**Calculated density of states near the Fermi level and defect formation energy for point defects in crystals that contain niobium**

We used Quantum ESPRESSO 7.5 with PBEsol to calculate the density of states near the Fermi level and defect formation energy of 13 point defects in crystals that contain niobium, and the table summarizes what came out.

| crystal | crystal structure | defect | DOS within 0.4 eV of the Fermi level (states/eV per atom) | defect formation energy (eV) |
|---|---|---|---|---|
| Nb3In | Pm-3n | B interstitial, cell of 33 atoms | 1.1 | 1.2 |
| Ti4Nb3Al9 | P4/mmm | Ti-on-Al antisite (next to 8 Al and 4 Ti), cell of 32 atoms | 0.6 | −0.8 |
| Nb2CN | Pmmn | C-on-N antisite, cell of 32 atoms | 0.4 | 1.1 |
| NbC | rock salt | Nb vacancy, cell of 53 atoms | 0.3 | 4.7 |
| HfNbCN | R3m | N-on-C antisite, cell of 28 atoms | 0.3 | −1.5 |
| TaNbVC3 | C2/m | C vacancy (next to 2 Nb, 1 Ta and 3 V), cell of 23 atoms | 0.4 | −0.1 |
| TiNbO4 | Pmma | Ti-on-Nb antisite, cell of 24 atoms | 0.6 | −2.2 |
| Nb4VSe8 | P6_3/mmc | Se vacancy (3-fold site), cell of 25 atoms | 0.5 | 3.4 |
| TiNb2MoN4 | P-3m1 | Nb-on-Mo antisite, cell of 32 atoms | 0.4 | −1.3 |
| Zr2HfNb3N6 | Amm2 | H interstitial, cell of 25 atoms | 0.3 | 0.5 |
| Nb3AlC2 | P6_3/mmc | Nb vacancy (3-fold site), cell of 47 atoms | 0.3 | 4.1 |
| Nb3Ir | Pm-3n | C interstitial, cell of 33 atoms | 0.8 | 1.8 |
| TaNbC2 | P-6m2 | Ta-on-Nb antisite, cell of 36 atoms | 0.7 | −0.1 |

The defect formation energy does not follow the density of states near the Fermi level in any evident way here. The highest defect formation energy in the table belongs to the Nb vacancy in NbC, at 4.7 eV, while the Ti-on-Nb antisite in TiNbO4 has the lowest, at −2.2 eV.

The defect energies refer to neutral defects, with atoms exchanged with the pure elements.